**Shear modulus, volume per atom and Debye temperature for a set of crystals of space group P4/mmm**

The following values of shear modulus, volume per atom and Debye temperature were calculated for 11 crystals of space group P4/mmm with SevenNet-l3i5, using SevenNet. The mean atomic mass is derived from the formula of each crystal and is not a calculated quantity.

| crystal | mean atomic mass (u) | shear modulus (GPa) | volume per atom (Å³) | elastic Debye temperature (K) |
|---|---|---|---|---|
| BaZrAl2O6 | 37.9 | 106 | 10.8 | 638.2 |
| Mg3BN3 | 18.0 | 50 | 10.9 | 642.9 |
| ZrHfN2 | 74.4 | 121 | 12.0 | 497.0 |
| Al2CoIr | 76.3 | 85 | 12.5 | 417.2 |
| Ca2TiNbO6 | 31.7 | 73 | 12.6 | 597.7 |
| NaYSn2O6 | 44.5 | 76 | 13.2 | 517.9 |
| Co2NiRuSi8 | 41.9 | 26 | 13.5 | 316.1 |
| Ti2CuRu | 65.1 | 48 | 14.8 | 351.0 |
| NaAuO | 78.7 | 27 | 16.0 | 238.0 |
| GaInS2 | 62.2 | 22 | 20.8 | 257.6 |
| Mg4GeSn | 48.1 | 16 | 24.2 | 251.2 |

As a rule, though with exceptions, the crystals with a larger volume per atom have a lower shear modulus. Al2CoIr and Mg3BN3 run against this tendency: Al2CoIr has the larger volume per atom (12.5 Å³ against 10.9 Å³), yet its shear modulus is higher (85 GPa against 50 GPa). Although BaZrAl2O6 and Mg3BN3 differ little in volume per atom, with 10.8 Å³ and 10.9 Å³, the shear modulus is 106 GPa for BaZrAl2O6 and 50 GPa for Mg3BN3.